The values in the following table, the mean nearest-neighbour distance and density of states near the Fermi level of 14 crystals that contain arsenic, were obtained from LDA calculations in Quantum ESPRESSO 7.5. Unlike the other columns, the mean atomic mass is not calculated but taken from the chemical formula.

| crystal | structure | mean nearest-neighbour distance (Å) | mean atomic mass (u) | DOS within 0.2 eV of the Fermi level (states/eV per atom) |
|---|---|---|---|---|
| SrPd2As2 | I4/mmm | 2.67 | 90 | 0.37 |
| AlAs | NiAs type | 2.61 | 51 | 0.20 |
| NbAs | rock salt | 2.59 | 84 | 0.84 |
| MoAs | I4_1md | 2.52 | 85 | 0.69 |
| MoAs | P6_3/mmc | 2.52 | 85 | 0.48 |
| Mo4As3P | C2 | 2.47 | 80 | 0.66 |
| CdSiAs2 | P3m1 | 2.39 | 73 | 0.38 |
| In4As3N | Pmm2 | 2.38 | 87 | 0.05 |
| GaFe2As | P2_1 | 2.30 | 64 | 1.06 |
| Ga3As2N | P3m1 | 2.18 | 62 | 0.09 |
| Ga3InAs2N2 | Amm2 | 2.13 | 63 | 0.18 |
| Al2AsN | P-4m2 | 2.06 | 36 | 0.24 |
| Al2InAsN2 | I-4m2 | 2.06 | 45 | 0.17 |
| B2AsN | P3m1 | 1.71 | 28 | 0.05 |

Crystals with a higher mean atomic mass tend to have a larger mean nearest-neighbour distance as well. One exception is In4As3N, which has a higher mean atomic mass than AlAs (87 u against 51 u) but a smaller mean nearest-neighbour distance (2.38 Å against 2.61 Å). The mean nearest-neighbour distance ranges from 1.71 Å for B2AsN up to 2.67 Å for SrPd2As2.